Computed density and minimum direct gap across crystals of 5 elements

This table covers 6 crystals of 5 elements. Their density and minimum direct gap come from PBEsol+D3(BJ) calculations run in SIESTA.

| crystal | structure | density (g/cm³) | minimum direct gap (eV) |
|---|---|---|---|
| AlGaIn4As5P | Cm | 5.2 | 0.3 |
| AlIn4SbAs5P | Cm | 5.2 | 0.7 |
| CsCdCO3F | P-6m2 | 5.1 | 1.6 |
| RbCdCO3F | P-6m2 | 4.6 | 1.9 |
| KCdCO3F | P-6m2 | 4.0 | 2.1 |
| NaCdCO3F | P-6m2 | 4.0 | 2.3 |

In most pairs, the crystal with the higher density has the smaller minimum direct gap.